Table: gap between filled and empty levels and defect formation energy for point defects in crystals that contain vanadium

We look at 10 point defects in crystals that contain vanadium in this table. The columns hold the gap between filled and empty levels and defect formation energy. Every value was calculated with Quantum ESPRESSO using PBEsol.

```
crystal    crystal structure                                                                 defect  gap between filled and empty levels (eV)  defect formation energy (eV)
NbVO5                     Cc                                      Cu interstitial, cell of 29 atoms                                     0.104                           0.8
ScV2AgO7                  C2                              O vacancy (site 1 of 4), cell of 32 atoms                                     1.843                           4.4
Na3VO4                 I-42m   O vacancy, +2.4% biaxial strain in the (001) plane, cell of 31 atoms                                     1.543                           5.1
Sr2ScVO6                I4/m                                     V-on-Sr antisite, cell of 30 atoms                                     0.000                           3.5
Li3VO4                Pmn2_1                                      Cu interstitial, cell of 33 atoms                                     0.000                           3.3
Ta2NbVO10                 Pm                      Nb-on-Ta antisite (site 1 of 2), cell of 28 atoms                                     1.604                           0.4
K2V2MnO7             P-42_1m                                            V vacancy, cell of 23 atoms                                     0.000                          10.1
NaVO2                   R-3m  Na vacancy, +1.5% biaxial strain in the (001) plane, cell of 35 atoms                                     0.000                           0.5
V2CoO6                  C2/m                                     Co-on-V antisite, cell of 27 atoms                                     0.000                           5.6
CaV2O6                  C2/m                              O vacancy (site 2 of 3), cell of 26 atoms                                     0.119                           4.8
```

Look at the gap between filled and empty levels and defect formation energy columns side by side. No clear trend appears in this set. These are neutral defects. Their energies are given for atoms exchanged with the pure elements.